### Values of density, lattice parameter b, lattice parameter a and formation energy in crystals of space group Fmm2 that contain antimony

The density, lattice parameter b, lattice parameter a and formation energy of 9 crystals of space group Fmm2 that contain antimony are given in the table. All of them were obtained from calculations with PET-MAD-S 1.6 in UPET. One caution: a calculation of this kind does not show that a crystal can be made. Some of the ones here exist only on paper.

| crystal | density (g/cm³) | b (Å) | a (Å) | formation energy (eV/atom) |
|---|---|---|---|---|
| Al3InSb2P2 | 4.015 | 8.375 | 8.30 | -0.373 |
| Al2Ga2Sb3As | 4.781 | 8.543 | 8.53 | -0.301 |
| AlIn3Sb2P2 | 4.914 | 8.660 | 8.57 | -0.290 |
| GaIn3Sb2P2 | 5.237 | 8.662 | 8.54 | -0.256 |
| Ga2In2Sb3P | 5.410 | 8.752 | 8.65 | -0.240 |
| Cu12Sn3Sb | 9.099 | 10.993 | 8.54 | 0.046 |
| Pd12Sn3Sb | 11.291 | 11.639 | 9.30 | -0.466 |
| Ag12Sn3Sb | 9.661 | 12.018 | 9.67 | 0.032 |
| AlAg12SiSb2 | 9.131 | 12.038 | 9.40 | 0.088 |

Of the crystals in the table, Ag12Sn3Sb has the largest lattice parameter a (9.67 Å) and Al3InSb2P2 the smallest lattice parameter a (8.30 Å). The lattice parameter a and the lattice parameter b mostly move together in this table, with a larger lattice parameter a usually meaning a larger lattice parameter b. Compare AlIn3Sb2P2 with Cu12Sn3Sb: the lattice parameter a is 8.57 Å for AlIn3Sb2P2 and 8.54 Å for Cu12Sn3Sb, so AlIn3Sb2P2 has the larger lattice parameter a. Even so, its lattice parameter b of 8.660 Å is smaller than the 10.993 Å of Cu12Sn3Sb. With a lattice parameter a of 8.57 Å, AlIn3Sb2P2 is very close to Cu12Sn3Sb at 8.54 Å. Even so, the lattice parameter b of AlIn3Sb2P2 is 8.660 Å, clearly apart from the 10.993 Å of Cu12Sn3Sb. If you separate out the 4 crystals that contain indium, their mean lattice parameter a is 8.52 Å, compared with 9.09 Å for the rest.